## Tabulated Fermi velocity and density of states near the Fermi level for crystals that contain silver

Here we turn to 16 crystals that contain silver. Their Fermi velocity and density of states near the Fermi level, as listed in the table, come from calculations with SCAN performed in VASP 6.6.1. Geometries were taken from an earlier relaxation with PBE. Strictly speaking, the mean atomic mass is not an outcome of the calculations but a consequence of the composition given by the formula.

| crystal | mean atomic mass (u) | mean Fermi velocity (×10⁵ m/s) | DOS within 0.2 eV of the Fermi level (states/eV per atom) |
|---|---|---|---|
| La2ZnAg (P4/mmm) | 112.8 | 3.3 | 0.9 |
| CuAg2Sn (P3m1) | 99.5 | 9.4 | 0.3 |
| AlCoAgPt (P4mm) | 97.2 | 3.9 | 0.5 |
| LiAg (R-3m) | 57.4 | 10.9 | 0.3 |
| AlAg (WC type) | 67.4 | 10.1 | 0.2 |
| AgW2 (Fmmm) | 158.5 | 5.4 | 0.7 |
| FeAgSeO (R3m) | 64.7 | 2.3 | 0.7 |
| AgAu (CsCl type) | 152.4 | 13.1 | 0.3 |
| Zn2AgAu (Heusler) | 108.9 | 14.5 | 0.2 |
| TaAgRu2 (Heusler) | 122.7 | 2.8 | 1.3 |
| CoAgO2 (P4/mmm) | 49.7 | 5.0 | 0.4 |
| AgAu (P4/mmm) | 152.4 | 12.4 | 0.3 |
| In2Ag (R3m) | 112.5 | 9.9 | 0.4 |
| AgTe (rock salt) | 117.7 | 9.4 | 0.5 |
| InCuAg2 (P3m1) | 98.5 | 10.8 | 0.3 |
| CuAgBi2 (Immm) | 147.3 | 8.5 | 0.4 |

Where the density of states near the Fermi level is higher, the Fermi velocity is usually lower. Counter to this trend, the density of states near the Fermi level of AgAu (CsCl type) (0.3 states/eV per atom) is higher than that of AlAg (0.2 states/eV per atom), and yet the Fermi velocity of AgAu (CsCl type) (13.1 ×10⁵ m/s) is higher than that of AlAg (10.1 ×10⁵ m/s). Within this set, Zn2AgAu shows the highest Fermi velocity and FeAgSeO the lowest.